The values of elastic constant C44 and phonon-limited resistivity at 300 K shown here for 8 crystals that contain nitrogen were obtained from calculations with PBEsol, run in the unnamed plane-wave code.

| crystal | structure | C44 (GPa) | resistivity from phonons at 300 K (μΩ cm) |
|---|---|---|---|
| Ti3Al2RuN2 | P3m1 | 105.3 | 101.5 |
| Zr2Nb2CN | P4mm | 62.2 | 53.7 |
| La3AlN | Pm-3m | 39.1 | 32.7 |
| Ti3TaAl2N2 | P3m1 | 141.2 | 24.1 |
| HfNbN2 | P-6m2 | 149.6 | 23.9 |
| Ti4BN3 | Pm-3m | 170.4 | 22.9 |
| Zr3CN2 | I4/mmm | 151.0 | 13.1 |
| VWN2 | P-6m2 | 205.6 | 13.1 |

In most pairs of crystals, the one with the higher phonon-limited resistivity at 300 K has the lower elastic constant C44. The tendency does not hold for Ti3Al2RuN2 and La3AlN. Although the phonon-limited resistivity at 300 K of Ti3Al2RuN2 is higher (101.5 μΩ cm compared with 32.7 μΩ cm), its elastic constant C44 of 105.3 GPa is higher than the 39.1 GPa of La3AlN. The mean phonon-limited resistivity at 300 K is 52.8 μΩ cm for the 3 crystals that contain aluminium and 25.3 μΩ cm for all other entries.